For 8 crystals of space group P6_3mc I computed the elastic constant C11, elastic constant C13, bulk modulus and transverse speed of sound using PBEsol as implemented in the unnamed code. The values are collected below.

```
crystal     C11 (GPa)  C13 (GPa)  bulk modulus (GPa)  transverse speed of sound (km/s)
WMo3N4          576.5     250.63               375.3                               4.5
Zr2Mo2SiC3      406.0     169.00               238.6                               4.5
AlGaInN3        283.7      95.70               168.6                               3.8
Ga2InN3         274.4      93.66               164.0                               3.5
AlGaInP3        136.1      39.47                77.9                               3.3
LiYGe           145.6      36.06                66.9                               3.5
AlGaInAs3       113.4      31.93                64.5                               2.6
AlGaInSb3        82.7      24.46                48.0                               2.2
```

Mean transverse speed of sound: 3.1 km/s over the 5 crystals that contain indium, 4.2 km/s over the rest. I see the elastic constant C11 and the transverse speed of sound rising together in most cases: a crystal with a higher elastic constant C11 usually has a higher transverse speed of sound.